The longitudinal speed of sound, Poisson's ratio, bulk modulus and Debye temperature listed here for 7 crystals of space group C2/m that contain antimony are calculated values (SevenNet-0, SevenNet).

| crystal | longitudinal speed of sound (km/s) | Poisson's ratio | bulk modulus (GPa) | elastic Debye temperature (K) |
|---|---|---|---|---|
| Pd3Sb4 | 3.38 | 0.435 | 84.0 | 139 |
| Y3Ga2Ir2Sb2 | 3.54 | 0.377 | 82.2 | 190 |
| GaInSb2 | 2.89 | 0.350 | 39.2 | 157 |
| Fe2Sb2O7 | 4.34 | 0.333 | 60.8 | 297 |
| Mg2Sb2O7 | 5.44 | 0.324 | 82.7 | 382 |
| InSbOF5 | 2.79 | 0.321 | 23.1 | 191 |
| Bi4SbIO4 | 2.57 | 0.263 | 32.9 | 172 |

The Poisson's ratio ranges from 0.263 for Bi4SbIO4 to 0.435 for Pd3Sb4. Crystals with a higher bulk modulus tend to have a higher Poisson's ratio. An exception: Mg2Sb2O7 has a higher bulk modulus than GaInSb2 (82.7 GPa against 39.2 GPa), yet its Poisson's ratio is lower (0.324 against 0.350).